Listed below are the density of states near the Fermi level, mean nearest-neighbour distance, surface energy and work function of 12 films that contain zirconium, as obtained from calculations at the PBEsol level with VASP.

\begin{tabular}{lrrrrrr}
\hline
crystal & crystal structure & film & DOS within 0.2 eV of the Fermi level (states/eV per atom) & mean nearest-neighbour distance (Å) & surface energy (J/m²) & work function (eV) \\
\hline
ZrTi2(10-10) & P6/mmm & 16.1 Å & 1.36 & 2.736 & 2.225 & 3.598 \\
ZrTiN(100) & Pmn2\_1 & 7.9 Å & 0.90 & 2.051 & 2.526 & 3.107 \\
Zr2N(100) & rutile & 10.7 Å & 0.90 & 2.224 & 2.603 & 3.360 \\
ZrTe(10-10) & NiAs type & 9.6 Å & 0.79 & 2.800 & 0.980 & 3.712 \\
ZrCuSn2(100) & P4/nmm & 8.3 Å & 0.74 & 2.744 & 1.393 & 4.314 \\
ZrTiSi2(100) & Pmn2\_1 & 3.7 Å & 0.74 & 2.505 & 2.134 & 4.085 \\
ZrTi4N5(001) & I4/m & 8.6 Å & 0.47 & 2.034 & 1.480 & 2.702 \\
ZrSi(010) & Pnma & 5.7 Å & 0.43 & 2.535 & 2.032 & 3.807 \\
ZrTaC2(11-20) & R-3m & 9.6 Å & 0.38 & 2.170 & 3.581 & 3.666 \\
ZrTi2CN2(110) & I4/mmm & 6.6 Å & 0.28 & 2.082 & 1.291 & 3.052 \\
Zr2CN(11-20) & R-3m & 8.2 Å & 0.26 & 2.203 & 3.183 & 3.132 \\
ZrC(001) & rock salt & 18.7 Å & 0.12 & 2.298 & 1.794 & 4.125 \\
\hline
\end{tabular}

The mean nearest-neighbour distance ranges from 2.034 Å for ZrTi4N5(001) to 2.800 Å for ZrTe(10-10). A positive relation between mean nearest-neighbour distance and work function is apparent. Crystals whose mean nearest-neighbour distance is larger generally have a larger work function, though not in every case. ZrTi2(10-10) and ZrC(001) go against this tendency. ZrTi2(10-10) has the larger mean nearest-neighbour distance of the two (2.736 Å against 2.298 Å). Yet its work function is smaller: 3.598 eV against 4.125 eV.